Crystals with the wurtzite structure: calculated lattice parameter c, minimum optical phonon frequency and maximum zone-centre phonon frequency without LO shift

The table lists the lattice parameter c, minimum optical phonon frequency and maximum zone-centre phonon frequency without LO shift of 10 crystals with the wurtzite structure, calculated with PBE+D3 in GPAW.

| crystal | c (Å) | min. optical phonon at Γ (cm⁻¹) | max. phonon at Γ, no LO shift (cm⁻¹) |
|---|---|---|---|
| GaN | 5.27 | 133 | 693.05 |
| ZnTe | 7.08 | 39 | 180.97 |
| CuCl | 6.27 | 37 | 267.73 |
| LiCl | 6.20 | 72 | 388.39 |
| ZnS | 6.24 | 70 | 341.54 |
| AlAs | 6.62 | 68 | 357.61 |
| InSb | 7.60 | 28 | 173.06 |
| GaAs | 6.66 | 53 | 263.95 |
| InN | 5.75 | 83 | 558.11 |
| InAs | 7.10 | 37 | 208.79 |

InSb has the largest lattice parameter c in the set, 7.60 Å, while GaN has the smallest lattice parameter c, 5.27 Å. A higher maximum zone-centre phonon frequency without LO shift mostly goes with a smaller lattice parameter c in this table. AlAs and CuCl are one exception to this tendency: AlAs has the higher maximum zone-centre phonon frequency without LO shift (357.61 cm⁻¹ against 267.73 cm⁻¹), yet its lattice parameter c is larger (6.62 Å against 6.27 Å). Down the group, AlAs 6.62 Å, GaAs 6.66 Å, InAs 7.10 Å, the lattice parameter c increases at every step.